The energy above the bulk and band gap reported here for 10 sheets that contain gallium are calculated values. They were obtained with VASP, using PBE+D3(BJ).

\begin{tabular}{lrrr}
\hline
crystal & form & energy above the bulk (J/m²) & band gap (eV) \\
\hline
GaSe & 2 layers & 0.31 & 1.5 \\
Ga2SbAs & single layer & 0.69 & 0.0 \\
Ga2Te2ICl & single layer & 0.25 & 1.7 \\
Ga2In2Se3S & 2 layers & 0.30 & 1.2 \\
Ga2BiSbTe6 & 2 layers & 0.36 & 0.3 \\
Ga3InSe2S2 & 2 layers & 0.30 & 1.6 \\
GaAsP2 & 2 layers & 0.99 & 0.0 \\
Ga5InTe5Se & 2 layers & 0.34 & 1.0 \\
GaCuSb2Se5 & single layer & 0.43 & 0.0 \\
GaIn3Se3S & 2 layers & 0.30 & 1.1 \\
\hline
\end{tabular}

Where the energy above the bulk is higher, the band gap is mostly smaller. One deviation from the trend is found when GaSe is compared with GaIn3Se3S: with a higher energy above the bulk (0.31 J/m² against 0.30 J/m²), GaSe nevertheless has a band gap that is larger (1.5 eV against 1.1 eV). When the crystals are divided according to whether they contain antimony, the mean band gap is 0.1 eV for the 3 that do and 1.2 eV for those that do not.